### Crystals of space group P4/mmm that contain chlorine, calculated band gap and volume per atom

Calculated values of band gap and volume per atom are given below for 6 crystals of space group P4/mmm that contain chlorine. All calculations used PBE and were run in the unnamed plane-wave code.

| crystal | band gap (eV) | volume per atom (Å³) |
|---|---|---|
| Na2Cl3 | 0.0 | 36.3 |
| RbCl2 | 0.0 | 35.3 |
| SrMgCl4 | 3.1 | 25.3 |
| ZrHCl4 | 1.3 | 38.1 |
| Ga2PtCl4 | 1.1 | 28.0 |
| Sc2ICl | 0.0 | 23.2 |

For this set of crystals, knowing the band gap gives little guide to the volume per atom.